Calculated work function and density of states near the Fermi level of films with (11-20) faces that contain silicon

Here we look at 7 films with (11-20) faces that contain silicon. For each of them the table gives the work function and density of states near the Fermi level, calculated with LDA in CP2K. Before these calculations, the structures had been relaxed with another method, PBE.

| crystal | crystal structure | film | work function (eV) | DOS within 0.2 eV of the Fermi level (states/eV per atom) |
|---|---|---|---|---|
| CaSi2(11-20) | CdI2 type | 7.8 Å | 4.081 | 0.4 |
| Si5Pb3(11-20) | R3m | 6.4 Å | 4.505 | 0.2 |
| Si2GeC(11-20) | P3m1 | 3.5 Å | 4.615 | 0.1 |
| VSiC2(11-20) | P3m1 | 6.3 Å | 4.645 | 0.5 |
| CoNiSi3Ge(11-20) | R3m | 7.7 Å | 4.990 | 0.4 |
| CdSiAs2(11-20) | R3m | 6.2 Å | 5.153 | 0.6 |
| Si3C(11-20) | P3m1 | 5.1 Å | 5.226 | 0.5 |

There is a tendency in the table for the density of states near the Fermi level to be higher where the work function is larger. An exception is Si2GeC(11-20). Its work function (4.615 eV) is larger than that of CaSi2(11-20) (4.081 eV), while its density of states near the Fermi level (0.1 states/eV per atom) is lower than that of CaSi2(11-20) (0.4 states/eV per atom). A similar work function does not mean a similar density of states near the Fermi level. Si2GeC(11-20) (4.615 eV) and VSiC2(11-20) (4.645 eV) show this, with densities of states near the Fermi level of 0.1 states/eV per atom and 0.5 states/eV per atom.